Computed density, net spin moment per atom, mean nearest-neighbour distance and formation energy in crystals of two elements

Using the unnamed code with PBEsol, I calculated the density, net spin moment per atom, mean nearest-neighbour distance and formation energy of 12 crystals of two elements, as listed below.

```
crystal  structure  density (g/cm³)  net moment per atom (μB)  mean nearest-neighbour distance (Å)  formation energy (eV/atom)
Gd2O3        P-3m1             8.69                      2.80                               2.2972                       −3.52
VO2           Pbca             4.61                      0.33                               1.8252                       −2.42
Fe2B        I4/mcm             7.88                      1.09                               2.1132                       −0.38
Fe2Ge     P6_3/mmc             8.76                      1.15                               2.3788                       −0.09
Fe4N          R-3m             8.11                      1.30                               2.1268                        0.04
CoPd          Pmmm            10.81                      1.05                               2.4678                        0.04
Co6Cu         R-3m             9.39                      1.36                               2.4267                        0.05
CoMo7         Cmmm            10.26                      0.21                               2.6540                        0.09
MnW         P4/mmm            15.13                      0.00                               2.5722                        0.10
CoW7          Cmmm            18.44                      0.21                               2.6822                        0.12
VAg3        P4/mmm             9.77                      0.00                               2.7702                        0.22
CoW        WC type            15.44                      0.19                               2.5988                        0.22
```

The net spin moment per atom and the formation energy tended to move in opposite directions: where the net spin moment per atom was larger, the formation energy was mostly lower. One exception was Co6Cu: its net spin moment per atom was larger than that of VO2 (1.36 μB against 0.33 μB), yet its formation energy was higher (0.05 eV/atom against −2.42 eV/atom).